## Sheets that contain sulfur: computed band gap, ionisation energy and electron affinity

The following band gap, ionisation energy and electron affinity of 9 sheets that contain sulfur were calculated with VASP at the HSE06+D3 level.

```
crystal	form	band gap (eV)	ionisation energy (eV)	electron affinity (eV)
SiS	2 layers	0.98	5.44	4.463
InSbS	4 layers	1.77	5.42	3.644
SiS2	2 layers	2.28	7.02	4.742
PdPt3S8	2 layers	1.47	6.57	5.100
As2Te2S	parallel, Te over S	1.20	5.07	3.872
V2Pd3S8	2 layers	2.42	7.44	5.021
SnS2	single layer	2.54	7.40	4.859
ZrHf4S10	single layer	2.05	7.01	4.964
InS	2 layers	2.23	6.62	4.389
```

A larger electron affinity generally goes with a higher ionisation energy across these crystals. The tendency does not hold for PdPt3S8 and SiS2. With a larger electron affinity (5.100 eV against 4.742 eV), PdPt3S8 still has a lower ionisation energy (6.57 eV against 7.02 eV). The electron affinities span 3.644 eV (InSbS) to 5.100 eV (PdPt3S8).